# Calculated band gap and mean nearest-neighbour distance of films with (11-20) faces

For 16 films with (11-20) faces we calculated the band gap and mean nearest-neighbour distance with optB88-vdW, running CP2K 2026.2, and the results are summarised below.

| crystal | crystal structure | film | band gap (eV) | mean nearest-neighbour distance (Å) |
|---|---|---|---|---|
| NbS(11-20) | WC type | 8.2 Å | 0.00 | 2.51 |
| AlInSbN(11-20) | P3m1 | 5.8 Å | 0.00 | 2.12 |
| NbGe2(11-20) | P6_222 | 3.3 Å | 0.00 | 2.53 |
| AlGaAsN(11-20) | P3m1 | 5.4 Å | 0.42 | 2.01 |
| Si2GeC(11-20) | P6_3mc | 6.9 Å | 0.50 | 2.00 |
| SnPbSe2(11-20) | R-3m | 8.7 Å | 0.94 | 2.85 |
| ZnSiN2(11-20) | P3m1 | 4.6 Å | 1.06 | 1.76 |
| ZnCdTeSe(11-20) | R3m | 6.4 Å | 1.46 | 2.56 |
| InAlSb2(11-20) | P3m1 | 4.5 Å | 1.47 | 2.71 |
| Hf2CN4(11-20) | P-3m1 | 3.5 Å | 1.64 | 1.67 |
| CdTe(11-20) | wurtzite | 6.9 Å | 1.76 | 2.84 |
| Y6Sc3Al3Se4O14(11-20) | – | 8 Å, Se at the surface | 2.35 | 2.05 |
| RbLaS2(11-20) | R-3m | 8.5 Å | 2.37 | 2.91 |
| Y6Sc3Al3S4O14(11-20) | – | 8 Å, S at the surface | 2.96 | 2.03 |
| Y2ScAlO6(11-20) | – | 8 Å, O at the surface | 3.65 | 1.97 |
| Li2ClF(11-20) | P3m1 | 7.1 Å | 5.48 | 1.96 |

Knowing the band gap of a crystal here says little about its mean nearest-neighbour distance. Y6Sc3Al3Se4O14(11-20) and RbLaS2(11-20) are close in band gap, 2.35 eV against 2.37 eV, but not in mean nearest-neighbour distance, 2.05 Å against 2.91 Å.